# Calculated band gap, density and mean nearest-neighbour distance for a set of crystals with the cubic perovskite structure

The band gap, density and mean nearest-neighbour distance of 10 crystals with the cubic perovskite structure were determined by PBE calculations in Quantum ESPRESSO and are presented below.

```
crystal,band gap (eV),density (g/cm³),mean nearest-neighbour distance (Å)
SrCoO3,0.0,5.749,2.074
CsPbI3,1.5,4.569,3.464
BaReO3,0.0,9.282,2.193
SrSbO3,0.0,5.664,2.288
BaCuF3,0.0,5.457,2.318
KCaF3,6.2,2.527,2.422
CsCdBr3,0.7,4.542,3.042
SrRuSe3,0.0,5.738,2.694
NaTaO3,2.3,6.638,2.155
KTaO3,2.2,6.822,2.180
```

- Of all entries, CsPbI3 shows the largest mean nearest-neighbour distance, 3.464 Å, whereas the mean nearest-neighbour distance of SrCoO3, 2.074 Å, is the smallest.
- The density generally runs counter to the mean nearest-neighbour distance, being lower in crystals whose mean nearest-neighbour distance is larger.
- One departure from the trend concerns BaReO3 and SrCoO3: the mean nearest-neighbour distance of BaReO3 is larger (2.193 Å versus 2.074 Å), yet its density (9.282 g/cm³) is higher than that of SrCoO3 (5.749 g/cm³).